Crystals of space group Pmn2_1 that contain silicon: volume per atom and lattice parameter c

Here are 14 crystals of space group Pmn2_1 that contain silicon, each with its volume per atom and lattice parameter c. The numbers come from calculations with PBE, run in SIESTA.

```
crystal,volume per atom (Å³),c (Å)
SnSiO4,10.45,4.47
CoCuSi2,12.65,5.70
NiIrSi2,13.54,5.92
NiPtSi2,13.92,5.84
IrRuSi2,13.95,6.46
CoPdSiGe,14.25,6.20
NiIrSiGe,14.36,6.03
CoAuSi2,14.48,5.97
NiPdSiGe,14.58,6.08
PdIrSi2,14.74,6.11
PtIrSi2,14.90,6.09
TiPtSi2,15.64,6.34
MgCu2SiSe4,22.91,6.60
CdCu2SiSe4,23.29,6.66
```

There is a clear tendency here. The lattice parameter c is usually larger when the volume per atom is larger. NiPdSiGe and IrRuSi2 break the pattern. The volume per atom of NiPdSiGe, 14.58 Å³, is larger than the 13.95 Å³ of IrRuSi2. Even so, its lattice parameter c is smaller: 6.08 Å against 6.46 Å. One more pair runs against the pattern, CoAuSi2 and CoPdSiGe. Of the two, CoAuSi2 has the larger volume per atom, 14.48 Å³ against 14.25 Å³. Its lattice parameter c is still smaller, at 5.97 Å compared with 6.20 Å for CoPdSiGe. The series NiIrSi2 13.54 Å³, PdIrSi2 14.74 Å³, PtIrSi2 14.90 Å³ swaps one element for the next one down its group. Each swap raises the volume per atom. Not all of these crystals are known to be makeable. Calculations of this kind cannot settle that, and some exist only on paper.